Crystals that contain calcium: transverse speed of sound and elastic constant C12

We calculate the transverse speed of sound and elastic constant C12 of 11 crystals that contain calcium with PET-OMat-S, using UPET 0.3.1, and collect the results in the table below. The mean atomic mass needs no calculation, since the formula fixes it.

| crystal | mean atomic mass (u) | transverse speed of sound (km/s) | C12 (GPa) |
|---|---|---|---|
| CaZrCo10 (P6/mmm) | 60 | 2.083 | 137.03 |
| Ca3SiN (Pm-3m) | 32 | 4.044 | 27.37 |
| CaY2Ge2 (P4/mbm) | 73 | 2.779 | 42.78 |
| CaMnZn (P4/nmm) | 53 | 2.126 | 17.88 |
| SrCaO2 (P4/mmm) | 40 | 3.883 | 52.36 |
| CaLi9Co2 (P6/mmm) | 18 | 2.307 | 16.21 |
| CaMnCoP2 (I-4m2) | 43 | 3.818 | 58.74 |
| SrCaRu2O6 (Fm-3m) | 43 | 3.077 | 110.06 |
| Ca2Ge (antifluorite) | 51 | 2.854 | 12.42 |
| CaAg (CsCl type) | 74 | 1.714 | 29.59 |
| CaSiGe (R3m) | 47 | 3.522 | 28.17 |

Most crystals that have a higher mean atomic mass show a lower transverse speed of sound. One departure is seen for CaSiGe, whose mean atomic mass of 47 u is higher than the 18 u of CaLi9Co2, while its transverse speed of sound of 3.522 km/s is higher than the 2.307 km/s of CaLi9Co2.

With 73 u and 74 u, CaY2Ge2 and CaAg hardly differ in mean atomic mass. Their transverse speeds of sound, 2.779 km/s and 1.714 km/s, differ clearly. At the top of the range for transverse speed of sound stands Ca3SiN with 4.044 km/s. At the bottom stands CaAg with 1.714 km/s.